Crystals that contain antimony: Young's modulus, longitudinal speed of sound and Debye temperature

For 10 crystals that contain antimony, we compute the Young's modulus, longitudinal speed of sound and Debye temperature with PET-OMat-S+D3(BJ), using UPET 0.3.1, and collect the results in the table below.

| crystal | structure | Young's modulus (GPa) | longitudinal speed of sound (km/s) | elastic Debye temperature (K) |
|---|---|---|---|---|
| Co4SbAs3S4 | R3 | 242 | 6.382 | 516.8 |
| Al2In3SbP4 | Cm | 81 | 4.960 | 306.0 |
| Al5Ga3Sb3As5 | Cm | 87 | 4.912 | 313.6 |
| Al2In4SbAs5 | Cm | 67 | 4.193 | 248.1 |
| ZnAlSbTe | R3m | 66 | 4.132 | 247.4 |
| In5Sb2As3 | C2 | 58 | 3.742 | 211.0 |
| InSb | wurtzite | 44 | 3.273 | 175.7 |
| Bi3SbTe5Se | Cm | 46 | 2.835 | 161.5 |
| GaSb3Te5Se | Pm | 36 | 2.816 | 156.8 |
| BiSb3Te6 | Pm | 41 | 2.732 | 158.3 |

At 6.382 km/s, the longitudinal speed of sound of Co4SbAs3S4 is the highest longitudinal speed of sound in the table. The lowest longitudinal speed of sound belongs to BiSb3Te6, with 2.732 km/s. Most crystals follow one pattern here: the higher the longitudinal speed of sound, the higher the Debye temperature. Al2In3SbP4 does not follow this trend. Its longitudinal speed of sound is higher than that of Al5Ga3Sb3As5 (4.960 km/s against 4.912 km/s), but its Debye temperature is lower (306.0 K against 313.6 K). Taking the 4 crystals that contain tellurium as one group, we obtain a mean longitudinal speed of sound of 3.129 km/s. The other crystals give 4.577 km/s.